For 6 crystals of three elements, the table gives the mean nearest-neighbour distance, density and formation energy as calculated with PET-OMat-S in UPET.

| crystal | mean nearest-neighbour distance (Å) | density (g/cm³) | formation energy (eV/atom) |
|---|---|---|---|
| Sc4Al3N7 (Cm) | 2.0873 | 4.12 | −1.559 |
| NiSiAs (half-Heusler) | 2.4607 | 5.85 | −0.137 |
| ZrTiAs2 (P-6m2) | 2.6260 | 6.31 | −1.019 |
| Ti2CuRh (P4/mmm) | 2.6687 | 7.39 | −0.407 |
| Cd3Pt3Sn2 (Pm) | 2.7477 | 11.90 | −0.285 |
| Mg3Al3Cd (Cm) | 2.9516 | 3.18 | 0.022 |

With 0.022 eV/atom, Mg3Al3Cd has the highest formation energy of all, while the formation energy of Sc4Al3N7, −1.559 eV/atom, is the lowest in the table. In most cases, where the formation energy is higher, the mean nearest-neighbour distance is larger too. Compare NiSiAs and Ti2CuRh: the first has the higher formation energy, −0.137 eV/atom against −0.407 eV/atom, but its mean nearest-neighbour distance is smaller, 2.4607 Å against 2.6687 Å.